Calculated density, formation energy and volume per atom of crystals of three elements

Each row is one of 14 crystals of three elements, and the columns give its density, formation energy and volume per atom as calculated with r2SCAN using the unnamed plane-wave code.

\begin{tabular}{lrrr}
\hline
crystal & density (g/cm³) & formation energy (eV/atom) & volume per atom (Å³) \\
\hline
TiSiS4 (I4\_1/amd) & 2.924 & -0.9332 & 19.33 \\
Cu2GeS3 (Cm) & 4.423 & -0.3393 & 18.51 \\
TiVSi2 (Pmmm) & 4.753 & -0.4203 & 13.54 \\
Si5Ge5Pb2 (P3m1) & 5.239 & 0.1826 & 24.24 \\
SrSn2Sb2 (P-3m1) & 5.554 & -0.3215 & 34.00 \\
BaTe2O6 (Cmcm) & 6.117 & -1.6806 & 14.74 \\
YAg2P2 (I4/mmm) & 6.545 & -0.5047 & 18.60 \\
GaAgTe2 (P3m1) & 6.580 & -0.1387 & 27.30 \\
Zn2Ni6C (Fm-3m) & 8.714 & -0.1827 & 10.48 \\
ThCo2Ge2 (P4/nmm) & 10.030 & -0.5308 & 16.40 \\
Pb4Bi2O (I4/mmm) & 10.171 & -0.2582 & 29.45 \\
In2Ni2Au (P3m1) & 10.723 & -0.1688 & 16.85 \\
TaPtSi2 (Pmn2\_1) & 12.242 & -0.3397 & 14.66 \\
Pt5Si3Ge2 (P4/mmm) & 13.129 & -0.1316 & 15.24 \\
\hline
\end{tabular}

The largest volume per atom in the table belongs to SrSn2Sb2 (34.00 Å³), the smallest to Zn2Ni6C (10.48 Å³). In this table, density and volume per atom show no clear relation. The density of a crystal equals its mean atomic mass over its volume per atom. If these are in u and Å³, a factor of 1.6605 converts the ratio to g/cm³. A similar density does not mean a similar volume per atom. ThCo2Ge2 and Pb4Bi2O have a density of 10.030 g/cm³ and 10.171 g/cm³, but a volume per atom of 16.40 Å³ and 29.45 Å³.